The table below lists the volume per atom and lattice parameter c of 11 crystals of the CdI2 type, as calculated with r2SCAN in VASP.

```
crystal  volume per atom (Å³)  c (Å)
Al2Ga                  16.235   6.96
ZnAl2                  15.498   6.88
Al2Pb                  22.212   7.43
Al2In                  19.462   7.44
Fe2Ni                  11.495   6.20
Li2F                   11.770   5.04
TiMo2                  15.785   2.81
Hf2O                   15.152   5.14
CaGe2                  23.039   4.95
Ga2Cu                  14.904   5.98
Co2Ni                  10.620   6.06
```

The volume per atom ranges from 10.620 Å³ for Co2Ni to 23.039 Å³ for CaGe2. Within this set of crystals, the volume per atom does not appear to depend on the lattice parameter c in any systematic way. For Li2F and CaGe2 the lattice parameter c is practically the same (5.04 Å and 4.95 Å), whereas the volume per atom is not (11.770 Å³ and 23.039 Å³). Of the crystals in the table, 4 contain aluminium. Their mean volume per atom is 18.352 Å³, while that of the remaining crystals is 14.681 Å³.